### Computed Young's modulus, volume per atom and Poisson's ratio across crystals that contain indium

The table below lists Young's modulus, volume per atom and Poisson's ratio for 12 crystals that contain indium, all calculated at the PET-OMat-S level with UPET 0.3.1.

\begin{tabular}{lrrrr}
\hline
crystal & structure & Young's modulus (GPa) & volume per atom (Å³) & Poisson's ratio \\
\hline
Y2Al4GaInN8 & C2/m & 273.5 & 10.763 & 0.26 \\
ScAl3In2N6 & Cm & 187.8 & 12.957 & 0.29 \\
AlGaIn3N5 & R3m & 172.1 & 14.095 & 0.29 \\
YInB2N4 & Cm & 97.3 & 12.822 & 0.36 \\
AlIn3P4 & P-43m & 87.2 & 24.860 & 0.28 \\
InCo2Cu & P3m1 & 85.8 & 14.236 & 0.38 \\
In3AsP2 & I-4m2 & 73.9 & 27.484 & 0.27 \\
GaIn4As3P2 & R3m & 72.7 & 27.232 & 0.27 \\
AlGa6InSb8 & F-43m & 65.3 & 30.846 & 0.23 \\
In2Cu2SeS3 & C2 & 63.4 & 22.572 & 0.33 \\
GaIn2Sb2As & I-4m2 & 56.3 & 32.015 & 0.28 \\
YGaInAs3 & C2/m & 56.3 & 23.137 & 0.34 \\
\hline
\end{tabular}

- Where the Young's modulus is higher, the volume per atom is usually smaller.
- For In3AsP2 and In2Cu2SeS3, things go the other way: In3AsP2 leads in Young's modulus with 73.9 GPa against 63.4 GPa, but its volume per atom is larger, at 27.484 Å³ compared with 22.572 Å³.
- Similar Young's moduli do not mean similar volumes per atom, as AlIn3P4 and InCo2Cu show with 87.2 GPa and 85.8 GPa against 24.860 Å³ and 14.236 Å³.
- Averaged over the 4 crystals that contain nitrogen, the Young's modulus is 182.7 GPa, compared with 70.1 GPa for all others.